For 11 crystals that contain yttrium, we calculated the shear modulus and mean nearest-neighbour distance with SevenNet-0, using SevenNet. The results are collected in the following table.

```
crystal,shear modulus (GPa),mean nearest-neighbour distance (Å)
YPb3 (Cu3Au type),7.6,3.46
Na2YTe2F (Cmmm),15.9,2.76
NaYSeS (Cm),22.2,2.83
Y2TaAs3O (Immm),29.1,2.48
YIr (CsCl type),30.0,2.98
YAs (rock salt),34.5,2.92
YScTaNbO8 (P2),48.2,1.98
YCo4Ni (P-6m2),50.7,2.51
YNbO4 (P2/c),56.4,1.99
YNbO4 (P2_1),62.3,2.04
YZrB4 (Immm),115.1,2.11
```

- Looking at the shear modulus column, the values range from 7.6 GPa for YPb3 up to 115.1 GPa for YZrB4.
- The shear modulus and the mean nearest-neighbour distance tend to move in opposite directions: where the shear modulus is higher, the mean nearest-neighbour distance is usually smaller.
- This does not hold for YIr and Na2YTe2F. The shear modulus of YIr is higher (30.0 GPa against 15.9 GPa), but its mean nearest-neighbour distance of 2.98 Å is larger than the 2.76 Å of Na2YTe2F.